### Defect formation energy and maximum gap near the Fermi level of point defects in crystals that contain oxygen, calculated values

For 11 point defects in crystals that contain oxygen, the defect formation energy and maximum gap near the Fermi level given below were calculated at the r2SCAN level using the unnamed code.

```
crystal,crystal structure,defect,defect formation energy (eV),max. gap near the Fermi level (eV)
TaAlO4,Pbcn,"Ta vacancy, cell of 47 atoms",18.488,2.1
ScTaO4,P2/c,"Sc vacancy, cell of 23 atoms",15.499,3.3
Sc2SeO2,I4/mmm,"Sc vacancy, cell of 44 atoms",9.503,1.9
Si2N2O,Cmc2_1,"O vacancy, cell of 39 atoms",5.908,4.9
ScZn3AlO6,R3m,"O vacancy (site 6 of 6), cell of 32 atoms",5.906,1.4
NaTi2BiO6,R3,"Bi vacancy, cell of 39 atoms",5.590,1.6
Na2MoO4,spinel,"O vacancy, cell of 27 atoms",5.297,2.8
MgO,wurtzite,"Mg vacancy, cell of 47 atoms",3.686,3.6
MgZnSn2O6,R3,"Zn interstitial, cell of 41 atoms",3.621,1.7
YTaSi2O8,I-4m2,"Ta-on-Si antisite (site 2 of 2), cell of 36 atoms",2.736,3.6
ZrHfTi2O8,Pmm2,"Zr interstitial, cell of 25 atoms",1.779,2.3
```

The maximum gap near the Fermi level ranges from 1.4 eV for the O vacancy in ScZn3AlO6 to 4.9 eV for the O vacancy in Si2N2O. No clear relation between maximum gap near the Fermi level and defect formation energy is evident in this table.